The maximum shift of a host atom, gap between filled and empty levels and outward shift of the neighbours shown below were computed for 17 point defects in crystals that contain hafnium using PBEsol in the unnamed code.

| crystal | crystal structure | defect | max. shift of a host atom (Å) | gap between filled and empty levels (eV) | mean outward shift of neighbours (Å) |
|---|---|---|---|---|---|
| HfSiC2 | Cm | C vacancy (site 4 of 8), cell of 31 atoms | 0.2 | 0.0 | -0.059 |
| ZrHfGe2O8 | I-4 | Ge vacancy (site 2 of 2), cell of 23 atoms | 0.2 | 0.3 | 0.171 |
| Hf3Se2S4 | – | Se vacancy, sheet, cell of 26 atoms | 0.3 | 0.0 | 0.295 |
| HfTiO4 | P2_1 | O vacancy (site 1 of 4), cell of 23 atoms | 0.1 | 0.3 | 0.029 |
| Zr2HfTiO8 | C222 | Hf-on-Zr antisite, cell of 36 atoms | 0.0 | 3.0 | -0.010 |
| Mg4ZrHfO8 | C2/m | Hf-on-Mg antisite (4-fold site), cell of 28 atoms | 0.2 | 0.0 | -0.050 |
| Cs4ZrHfI12 | R-3m | I vacancy (next to 1 Hf), cell of 35 atoms | 0.4 | 0.0 | 0.363 |
| Mg4HfTiO8 | C2/m | O vacancy (next to 1 Hf and 3 Mg), cell of 27 atoms | 0.1 | 0.2 | -0.031 |
| HfGeO4 | I4_1/a | Hf vacancy, cell of 23 atoms | 0.5 | 0.0 | 0.206 |
| HfTeSe | – | Te-on-Se antisite, sheet, cell of 48 atoms | 0.0 | 0.0 | 0.023 |
| HfO2 | Pca2_1 | O vacancy (3-fold site), cell of 23 atoms | 0.1 | 1.2 | 0.002 |
| ZrHfTi2O8 | C222 | Hf-on-Ti antisite, cell of 36 atoms | 0.1 | 2.6 | 0.085 |
| HfTiTe4 | – | Ti vacancy, sheet, cell of 35 atoms | 0.3 | 0.0 | -0.020 |
| HfTiPb2O6 | P4mm | Ti vacancy, cell of 39 atoms | 1.4 | 0.2 | -0.179 |
| ZrHfTeS3 | – | Te-on-S antisite (site 2 of 3), sheet, cell of 36 atoms | 0.1 | 0.0 | 0.043 |
| KLaHf2O6 | I-42m | O vacancy (4-fold site), cell of 39 atoms | 0.2 | 1.0 | 0.034 |
| CaHf2PbO6 | Imm2 | O vacancy (site 1 of 3), cell of 39 atoms | 0.3 | 1.2 | 0.113 |

For these crystals, the maximum shift of a host atom and the outward shift of the neighbours appear to vary independently of one another. Of all entries, the I vacancy in Cs4ZrHfI12 shows the largest outward shift of the neighbours and the Ti vacancy in HfTiPb2O6 the smallest. If we separate the 6 crystals that contain titanium from the rest, their mean outward shift of the neighbours is -0.021 Å, against 0.104 Å for the others.